For 7 crystals of space group Pm, the densities of states near the Fermi level were calculated with LDA using GPAW 26.7.0 and are given below. The crystal structures were relaxed beforehand with r2SCAN. The column with the mean atomic mass follows from the formula alone.

| crystal | DOS within 0.2 eV of the Fermi level (states/eV per atom) | mean atomic mass (u) |
|---|---|---|
| TaNbCN | 0.591 | 75 |
| NiCu4AgSn2 | 0.385 | 82 |
| NiPt2RuSi4 | 0.369 | 83 |
| Ni3PtSi2Ge2 | 0.314 | 72 |
| NiPt3Si3Ge | 0.288 | 100 |
| NiIr3Si3Ge | 0.262 | 99 |
| PdPt3Si2Ge2 | 0.256 | 112 |

The highest density of states near the Fermi level belongs to TaNbCN (0.591 states/eV per atom). The lowest belongs to PdPt3Si2Ge2 (0.256 states/eV per atom). The density of states near the Fermi level and the mean atomic mass tend to run in opposite directions: a higher density of states near the Fermi level usually comes with a lower mean atomic mass. NiCu4AgSn2 and Ni3PtSi2Ge2 run against this tendency. The density of states near the Fermi level is 0.385 states/eV per atom for NiCu4AgSn2 and 0.314 states/eV per atom for Ni3PtSi2Ge2, but the mean atomic mass of NiCu4AgSn2, 82 u, is higher than that of Ni3PtSi2Ge2, 72 u. Crystals that contain germanium, 4 in this table, reach a mean density of states near the Fermi level of 0.280 states/eV per atom. The remaining crystals have a mean of 0.448 states/eV per atom.